Calculated density and volume per atom for crystals that contain tin

The numbers in this table are calculated, not measured: density and volume per atom for 7 crystals that contain tin, from PET-OMat-S runs in UPET. The mean atomic mass is not a calculated result. It follows directly from the formula.

| crystal | structure | density (g/cm³) | volume per atom (Å³) | mean atomic mass (u) |
|---|---|---|---|---|
| Sr2HfSnO6 | P4/mmm | 6.723 | 14.0 | 57 |
| Ba3HfSn2O9 | P4/mmm | 7.298 | 14.7 | 65 |
| Si2SnO6 | C222 | 3.028 | 16.5 | 30 |
| Si2Ge2SnC | P3m1 | 4.595 | 20.0 | 55 |
| Si5Sn | C2/m | 3.171 | 22.6 | 43 |
| Si2GeSn | P31m | 4.152 | 24.7 | 62 |
| GeSnSe2 | Pm | 5.455 | 26.6 | 87 |

The density runs from 3.028 g/cm³ for Si2SnO6 up to 7.298 g/cm³ for Ba3HfSn2O9. There is a general tendency for a higher mean atomic mass to come with a higher density.

Not every pair follows it. For Si2GeSn the mean atomic mass is 62 u and for Sr2HfSnO6 it is 57 u, but the density of Si2GeSn (4.152 g/cm³) is lower than that of Sr2HfSnO6 (6.723 g/cm³). Why is Si2GeSn less dense than Sr2HfSnO6 when its atoms are heavier? They take up more space, 24.7 Å³ per atom against 14.0 Å³, and density is simply mean atomic mass divided by volume per atom.